The table lists the volume per atom and band gap of 8 crystals of space group Pbam, calculated with PBE in VASP 6.6.1. Mean atomic masses are taken from the formulas, not from the calculations.

```
crystal,volume per atom (Å³),mean atomic mass (u),band gap (eV)
Se,25.7,78.97,0.000
Ca2SnO4,13.5,37.55,2.706
Pd5Pb3,19.6,144.21,0.000
Sr2PbO4,16.2,63.78,1.385
Sr2ZrO4,15.3,47.21,3.540
HfCd2O4,13.5,66.76,1.371
Ti3Rh5,14.6,82.27,0.000
Na2MnCl4,23.2,34.67,2.075
```

In general, the band gap decreases as the mean atomic mass increases, though not in every case. The trend does not always hold. Sr2ZrO4 has a higher mean atomic mass than Na2MnCl4 (47.21 u against 34.67 u), yet its band gap is larger: 3.540 eV compared with 2.075 eV. Splitting the table by whether the crystals contain oxygen gives a mean band gap of 2.251 eV for those 4 and 0.519 eV for the others. Measured band gaps are usually larger than those calculated with PBE.